## Computed formation energy, maximum zone-centre phonon frequency without LO shift and density of crystals that contain zirconium

For 13 crystals that contain zirconium, the formation energy, maximum zone-centre phonon frequency without LO shift and density given here were obtained from calculations with MACE-MPA-0, performed in MACE 0.3.16.

```
crystal,formation energy (eV/atom),"max. phonon at Γ, no LO shift (cm⁻¹)",density (g/cm³)
Zr2Al2O7 (C2/m),-3.17,870.01,4.0
ZrSi5N8 (R-3m),-0.83,913.07,4.3
ZrTiGe2O6 (P4/mmm),-2.09,747.17,4.7
ZrO2 (rutile),-3.48,721.24,5.1
Ca2ZrPbO6 (Fm-3m),-2.43,795.02,5.3
Zr2HfTiSe8 (C222),-1.11,204.27,5.4
BaSrZr2O6 (Pm),-3.37,746.71,5.5
Sr2ZrRuO6 (Pmm2),-2.62,713.42,5.6
ZrNbSiN (R3m),-0.85,377.76,6.3
Zr6NbN7 (R-3m),-1.64,477.51,7.3
ZrNbPb2O6 (Fm-3m),-2.31,672.35,8.0
ZrHfCoP (P2_1/m),-0.94,297.28,9.2
Zr2HfTaN4 (P-6m2),-1.58,623.21,10.7
```

The table shows a tendency for the maximum zone-centre phonon frequency without LO shift to decrease as the density increases, such that crystals with a higher density mostly have a lower maximum zone-centre phonon frequency without LO shift. ZrNbPb2O6 and Zr2HfTiSe8 do not follow the tendency. The density is 8.0 g/cm³ for ZrNbPb2O6 and 5.4 g/cm³ for Zr2HfTiSe8, so higher for ZrNbPb2O6, while the maximum zone-centre phonon frequency without LO shift of ZrNbPb2O6 (672.35 cm⁻¹) is higher than that of Zr2HfTiSe8 (204.27 cm⁻¹). Among the crystals in the table, 3 contain hafnium. Their mean density is 8.4 g/cm³, compared with 5.6 g/cm³ for the remainder. The crystals Ca2ZrPbO6 and Zr2HfTiSe8 are almost equal in density (5.3 g/cm³ and 5.4 g/cm³) but distinctly different in maximum zone-centre phonon frequency without LO shift (795.02 cm⁻¹ and 204.27 cm⁻¹).